**Computed minimum direct gaps for a set of crystals that contain iodine**

The table lists the minimum direct gaps of 6 crystals that contain iodine, calculated with r2SCAN in the unnamed code. No calculation is needed for the mean atomic mass, which is determined by the formula.

| crystal | structure | minimum direct gap (eV) | mean atomic mass (u) |
|---|---|---|---|
| TlI | CsCl type | 2.5 | 166 |
| LiI | rock salt | 5.1 | 67 |
| KI | CsCl type | 4.4 | 83 |
| BaHI | P4/nmm | 3.2 | 88 |
| NaI | CsCl type | 3.4 | 75 |
| CuI | zinc blende | 1.7 | 95 |

In terms of minimum direct gap, LiI comes top with 5.1 eV and CuI bottom with 1.7 eV. As a rule, though not always, a higher mean atomic mass comes with a smaller minimum direct gap. TlI and CuI run against this trend. The mean atomic mass of TlI is higher (166 u versus 95 u), while its minimum direct gap is larger (2.5 eV versus 1.7 eV).